### Distance to the site's neighbours, maximum gap near the Fermi level and change in volume per atom for point defects in crystals that contain lithium

The following table contains calculated distance to the site's neighbours, maximum gap near the Fermi level and change in volume per atom for 6 point defects in crystals that contain lithium. All calculations used PBE and were run in CP2K.

```json
[
  {"crystal": "Li4IN", "crystal structure": "R-3m", "defect": "25% Ni", "mean distance to neighbours (Å)": 1.800, "max. gap near the Fermi level (eV)": 0.7, "change in volume (%)": -2.097},
  {"crystal": "Li2AlInS4", "crystal structure": "I-4", "defect": "Ga-doped, cell of 32 atoms", "mean distance to neighbours (Å)": 2.320, "max. gap near the Fermi level (eV)": 2.9, "change in volume (%)": -1.660},
  {"crystal": "Li2HfMoO6", "crystal structure": "R3", "defect": "W-doped, cell of 40 atoms", "mean distance to neighbours (Å)": 1.931, "max. gap near the Fermi level (eV)": 2.4, "change in volume (%)": -0.152},
  {"crystal": "LiGaS2", "crystal structure": "P-3m1", "defect": "Br-doped, cell of 36 atoms", "mean distance to neighbours (Å)": 2.782, "max. gap near the Fermi level (eV)": 1.4, "change in volume (%)": 2.081},
  {"crystal": "BaLi2MgAsPO8", "crystal structure": "P3", "defect": "25% Hg", "mean distance to neighbours (Å)": 2.616, "max. gap near the Fermi level (eV)": 1.0, "change in volume (%)": 6.857},
  {"crystal": "Li3Sb", "crystal structure": "Fm-3m", "defect": "16.7% Pb", "mean distance to neighbours (Å)": 3.010, "max. gap near the Fermi level (eV)": 0.2, "change in volume (%)": 17.041}
]
```

As a rule, though not in every case, the distance to the site's neighbours is larger for crystals whose change in volume per atom is larger. A comparison of W-doped Li2HfMoO6 and Ga-doped Li2AlInS4 runs against this tendency. W-doped Li2HfMoO6 has the larger change in volume per atom of the two (-0.152 % against -1.660 %), while its distance to the site's neighbours (1.931 Å) is smaller than that of Ga-doped Li2AlInS4 (2.320 Å). The distance to the site's neighbours ranges from 1.800 Å for Li4IN with 25% Ni to 3.010 Å for Li3Sb with 16.7% Pb.